# Calculated gap between filled and empty levels and maximum atomic spin moment of hydrogen interstitials

Calculations were carried out with VASP at the PBE level for 12 hydrogen interstitials. The gap between filled and empty levels and maximum atomic spin moment obtained are listed below.

| crystal | crystal structure | defect | gap between filled and empty levels (eV) | max. spin moment of an atom (μB) |
|---|---|---|---|---|
| Al2O3 | R-3c | H interstitial, cell of 41 atoms | 1.9 | 0.34 |
| GaP | zinc blende | H interstitial, cell of 33 atoms | 0.0 | 0.14 |
| SiC7 | P-42m | H interstitial, +0.8% biaxial strain in the (001) plane, cell of 33 atoms | 0.2 | 0.31 |
| C | diamond | H interstitial, cell of 33 atoms | 0.2 | 0.28 |
| NaLiC2 | C2 | H interstitial, cell of 25 atoms | 1.4 | 0.31 |
| MgO | rock salt | H interstitial, cell of 33 atoms | 1.0 | 0.27 |
| AlBSbAs | R3m | H interstitial, cell of 29 atoms | 0.1 | 0.22 |
| BaPdF4 | I4/mcm | H interstitial, cell of 25 atoms | 0.5 | 0.84 |
| NaFeF3 | Cmcm | H interstitial, cell of 31 atoms | 0.0 | 3.62 |
| Li2MgMn3O8 | R-3m | H interstitial, cell of 29 atoms | 0.0 | 2.70 |
| MnGa2Se4 | I-42m | H interstitial, cell of 29 atoms | 0.6 | 4.17 |
| GeC7 | P-43m | H interstitial, cell of 65 atoms | 0.6 | 0.35 |

The maximum atomic spin moment ranges from 0.14 μB for the H interstitial in GaP to 4.17 μB for the H interstitial in MnGa2Se4. Within this table, the maximum atomic spin moment shows no recognisable trend with the gap between filled and empty levels.